The table lists the lattice parameter a, band gap and lattice parameter b of 8 crystals of space group P-1 that contain oxygen. All values were calculated with PBE in CP2K 2026.2.

<table>
<tr><th>crystal</th><th>a (Å)</th><th>band gap (eV)</th><th>b (Å)</th></tr>
<tr><td>Zr7N4O8</td><td>6.190</td><td>2.72</td><td>6.26</td></tr>
<tr><td>ZrTi2SiO8</td><td>4.630</td><td>1.44</td><td>5.46</td></tr>
<tr><td>ZrTi2NbO8</td><td>4.783</td><td>0.00</td><td>5.67</td></tr>
<tr><td>Zr7P4O8</td><td>6.515</td><td>0.62</td><td>6.73</td></tr>
<tr><td>Zr7As4O8</td><td>6.608</td><td>0.19</td><td>6.85</td></tr>
<tr><td>Ba2ZrHfAg4O8</td><td>6.600</td><td>2.00</td><td>6.99</td></tr>
<tr><td>Ba3Ge2B6O16</td><td>5.177</td><td>4.04</td><td>7.82</td></tr>
<tr><td>ZrTi2GeO8</td><td>4.685</td><td>1.35</td><td>5.56</td></tr>
</table>

At 6.608 Å, the lattice parameter a of Zr7As4O8 is the largest in the set. At 4.630 Å, that of ZrTi2SiO8 is the smallest. Crystals with a larger lattice parameter b tend to have a larger lattice parameter a. One exception concerns Ba3Ge2B6O16 and Zr7P4O8. Of the two, Ba3Ge2B6O16 has the larger lattice parameter b, at 7.82 Å compared with 6.73 Å. Its lattice parameter a of 5.177 Å is nevertheless smaller than the 6.515 Å found for Zr7P4O8. In the series Zr7N4O8 6.190 Å, Zr7P4O8 6.515 Å, Zr7As4O8 6.608 Å, one element moves down a group while the rest stays fixed. The lattice parameter a rises at every step.